Crystals that contain phosphorus compared by longitudinal speed of sound, transverse speed of sound and mean nearest-neighbour distance

Each row is one of 8 crystals that contain phosphorus, with its calculated longitudinal speed of sound, transverse speed of sound and mean nearest-neighbour distance. The method was r2SCAN+D3(BJ), and the program was the unnamed code.

```
crystal               longitudinal speed of sound (km/s)  transverse speed of sound (km/s)  mean nearest-neighbour distance (Å)
Zn2Ge2AsP3 (C2)                                     5.82                               3.4                               2.3411
Ga4AsP3 (Cm)                                        5.98                               3.5                               2.3572
Al3Ga2InP6 (P31m)                                   6.68                               3.8                               2.3691
Al4AsP3 (Cm)                                        7.53                               4.3                               2.3699
AlInAsP (P3m1)                                      5.36                               3.0                               2.4671
Al3In3SbAs3P2 (P31m)                                5.03                               2.8                               2.4857
In4AsP3 (Cm)                                        4.73                               2.6                               2.5540
In6Sb2As3P (P31m)                                   3.95                               2.1                               2.6277
```

The mean nearest-neighbour distance of In6Sb2As3P is the largest here, at 2.6277 Å. That of Zn2Ge2AsP3 is the smallest, at 2.3411 Å. Sort the rows by mean nearest-neighbour distance, and the transverse speed of sound mostly falls. Exceptions exist. Take Al4AsP3: its mean nearest-neighbour distance, 2.3699 Å, is larger than that of Zn2Ge2AsP3, 2.3411 Å. Yet its transverse speed of sound, 4.3 km/s, is higher than that of Zn2Ge2AsP3, 3.4 km/s. Going down a group gives Al4AsP3 2.3699 Å, Ga4AsP3 2.3572 Å, In4AsP3 2.5540 Å. The mean nearest-neighbour distance does not keep to one direction.